**Minimum direct gaps of crystals of space group P3m1 that contain phosphorus**

For 9 crystals of space group P3m1 that contain phosphorus, we calculate the minimum direct gaps with PBE0, running the calculations in PySCF 2.15.1, and collect the results in the table below. The structures come from an earlier relaxation with PBEsol. One column, the mean atomic mass, stands apart: the formula determines it, not the calculations.

```
crystal,mean atomic mass (u),minimum direct gap (eV)
In2TlP3,87.82,1.219
GaIn3As2P2,78.25,1.319
Al3P2N,26.15,1.553
In3AsP2,80.22,1.553
GaInP2,61.62,2.161
AlBSbP,47.63,2.697
AlIn2P3,58.26,2.698
Ga3AsP2,57.67,2.777
AlB2PN2,17.93,3.039
```

Sort the crystals by minimum direct gap, and their mean atomic masses mostly run the other way. With a minimum direct gap of 2.698 eV, AlIn2P3 outranks Al3P2N at 1.553 eV. Its mean atomic mass, however, comes out higher: 58.26 u for AlIn2P3 against 26.15 u for Al3P2N.